## Calculated minimum direct gap and surface energy of films with (010) faces that contain sulfur

The table holds calculated minimum direct gap and surface energy of 11 films with (010) faces that contain sulfur. Method: r2SCAN. Program: VASP 6.6.1.

```
crystal	crystal structure	film	minimum direct gap (eV)	surface energy (J/m²)
SrSO3(010)	P2_1/m	10.5 Å	4.536	0.65
InAgS2(010)	Pna2_1	12.3 Å	1.451	0.41
SrSnS2(010)	P2_1/c	11.7 Å	2.061	0.29
Cd5Se2S3(010)	Cm	8.4 Å	1.952	0.40
Ag2S3(010)	Fdd2	12.3 Å	1.789	0.20
Sn2Pb3S5(010)	C2/m	5.8 Å	1.863	0.07
BaSnS2(010)	P2_1/c	18.1 Å	2.280	0.25
InBiS2(010)	P2_1/m	11.1 Å	0.844	0.29
BaTiAg2S4(010)	I222	3.5 Å	2.135	0.30
KCSN(010)	Pbcm	13.1 Å	4.702	0.21
Pb4Te2SeS(010)	C2/m	6.6 Å	0.361	0.52
```

KCSN(010) has the largest minimum direct gap in the table, 4.702 eV. The smallest minimum direct gap belongs to Pb4Te2SeS(010), with 0.361 eV. The surface energy varies without clear relation to the minimum direct gap.